Worked example: volume per atom and density of crystals that contain germanium

The table below lists the calculated volume per atom and density of 8 crystals that contain germanium, obtained with PBE in VASP. Only the mean atomic mass was obtained without calculation, simply from the formula.

\begin{tabular}{lrrrr}
\hline
crystal & structure & volume per atom (Å³) & density (g/cm³) & mean atomic mass (u) \\
\hline
HfTi3Si6Ge2 & P2 & 15.2 & 5.790 & 53.0 \\
Hf2TiGeO8 & P1 & 10.9 & 7.699 & 50.5 \\
Si7Ge3C4 & Cm & 14.4 & 3.821 & 33.0 \\
LaSiGe & I-4m2 & 23.1 & 5.751 & 79.9 \\
NiMoSiGe & Pmm2 & 13.6 & 7.784 & 63.8 \\
Si3Ge & Cmcm & 21.2 & 3.078 & 39.2 \\
Hf2GeSnO8 & I-4m2 & 12.6 & 7.447 & 56.4 \\
RhGe & zinc blende & 20.9 & 6.968 & 87.8 \\
\hline
\end{tabular}

The volume per atom ranges from 10.9 Å³ for Hf2TiGeO8 up to 23.1 Å³ for LaSiGe. If the rows are compared pairwise, the one with the larger volume per atom usually has the lower density. Compare RhGe with Si7Ge3C4. With 20.9 Å³ against 14.4 Å³, RhGe has the larger volume per atom, and still its density is higher: 6.968 g/cm³ against 3.821 g/cm³. Comparing RhGe with Si7Ge3C4, we see that RhGe has the larger volume per atom and yet the higher density. This follows from its heavier atoms, 87.8 u on average against 33.0 u, because density is mean atomic mass over volume per atom. Both Si3Ge and RhGe have close values of volume per atom (21.2 Å³ and 20.9 Å³), yet Si3Ge has a density of 3.078 g/cm³ and RhGe one of 6.968 g/cm³.